Values of densities of states near the Fermi level were computed with WC in SIESTA for 6 crystals of space group P-6m2 that contain nitrogen. They are listed below. All structures used here had previously been relaxed with PBEsol. The column of mean atomic mass is derived from the formula of each crystal rather than calculated.

```
crystal  mean atomic mass (u)  DOS within 0.2 eV of the Fermi level (states/eV per atom)
HfWN2                      98                                                      0.183
VW3N4                      82                                                      0.417
W2Mo3N5                    73                                                      0.567
HfMoN2                     76                                                      0.286
Nb3VN4                     48                                                      0.147
HfTiN2                     64                                                      0.615
```

The values show no clear connection between density of states near the Fermi level and mean atomic mass. The density of states near the Fermi level ranges from 0.147 states/eV per atom for Nb3VN4 to 0.615 states/eV per atom for HfTiN2.